Consider 12 crystals that contain oxygen. For each of them, effective electron mass and band gap were calculated with PW91, using VASP, and the results are collected in the table. These values were computed on structures relaxed beforehand with r2SCAN.

| crystal | structure | electron mass (mₑ) | band gap (eV) |
|---|---|---|---|
| K2NbBiO6 | Fm-3m | 0.248 | 0.55 |
| KNaNbBiO6 | F-43m | 0.257 | 0.75 |
| Na2NbBiO6 | Fm-3m | 0.264 | 0.96 |
| BaCu2O2 | I4_1/amd | 0.361 | 1.43 |
| Sr2NbAlO6 | P4/mmm | 0.412 | 0.53 |
| TaAgO3 | Fd-3m | 0.418 | 0.95 |
| AgNbO3 | Fd-3m | 0.427 | 0.86 |
| VAgO3 | Fd-3m | 0.542 | 0.54 |
| Hf2SnO6 | P-3m1 | 0.618 | 2.74 |
| LaY3Zr4O14 | R-3m | 0.759 | 3.17 |
| ZrHf2O6 | P-3m1 | 1.029 | 3.54 |
| La2Zr2O7 | Fd-3m | 1.099 | 4.02 |

As a rule, though not without exceptions, a larger band gap goes together with a larger effective electron mass in this table. Na2NbBiO6 runs against this trend. Its band gap is larger than that of VAgO3 (0.96 eV against 0.54 eV), yet its effective electron mass is smaller (0.264 mₑ against 0.542 mₑ). Turning to KNaNbBiO6 and Sr2NbAlO6, we meet another exception. The band gap is larger for KNaNbBiO6 (0.75 eV) than for Sr2NbAlO6 (0.53 eV), yet the effective electron mass of KNaNbBiO6 is smaller, at 0.257 mₑ compared with 0.412 mₑ for Sr2NbAlO6. Splitting the table helps. For the 3 crystals that contain zirconium, the mean band gap is 3.58 eV, and for the remaining ones it is 1.03 eV.